Computed values for rhenium-doped crystals: distance to the site's neighbours, maximum gap near the Fermi level and change in volume per atom

Using the unnamed code with PBEsol, the distance to the site's neighbours, maximum gap near the Fermi level and change in volume per atom were calculated for 9 rhenium-doped crystals, and the results are gathered in the table.

| crystal | crystal structure | defect | mean distance to neighbours (Å) | max. gap near the Fermi level (eV) | change in volume (%) |
|---|---|---|---|---|---|
| ZrO2 | P4_2/nmc | Re-doped, cell of 48 atoms | 1.993 | 2.36 | -1.144 |
| TaInO4 | P2/c | Re-doped, cell of 24 atoms | 1.966 | 2.28 | -0.136 |
| LaYNb2O8 | C2 | Re-doped, cell of 24 atoms | 1.890 | 2.19 | -0.629 |
| SiO2 | P4_2/mnm | Re-doped, cell of 48 atoms | 1.943 | 2.08 | 2.503 |
| LiNbO3 | R3c | Re-doped, cell of 70 atoms | 2.075 | 1.70 | -0.412 |
| ZnS | wurtzite | Re-doped, cell of 48 atoms | 2.288 | 1.41 | 0.061 |
| ZnTe | zinc blende | Re-doped, cell of 32 atoms | 2.568 | 0.61 | -0.195 |
| AlAs | zinc blende | Re-doped, cell of 54 atoms | 2.396 | 0.58 | -0.043 |
| NiO | R-3m | Re-doped, cell of 28 atoms | 2.041 | 0.39 | 2.975 |

Among these crystals, Re-doped ZrO2 has the largest maximum gap near the Fermi level at 2.36 eV, while Re-doped NiO has the smallest at 0.39 eV. The distance to the site's neighbours and the maximum gap near the Fermi level tend to run counter to each other, with a larger distance to the site's neighbours generally accompanied by a smaller maximum gap near the Fermi level.

Re-doped ZrO2 does not fit this tendency: its distance to the site's neighbours is larger than that of Re-doped LaYNb2O8 (1.993 Å against 1.890 Å), yet its maximum gap near the Fermi level is larger (2.36 eV against 2.19 eV). A similar case is Re-doped ZnS compared with Re-doped NiO. Although the distance to the site's neighbours of Re-doped ZnS is larger (2.288 Å versus 2.041 Å), its maximum gap near the Fermi level is larger, at 1.41 eV compared with 0.39 eV. The 6 crystals that contain oxygen have a mean maximum gap near the Fermi level of 1.83 eV, compared with 0.87 eV for the rest.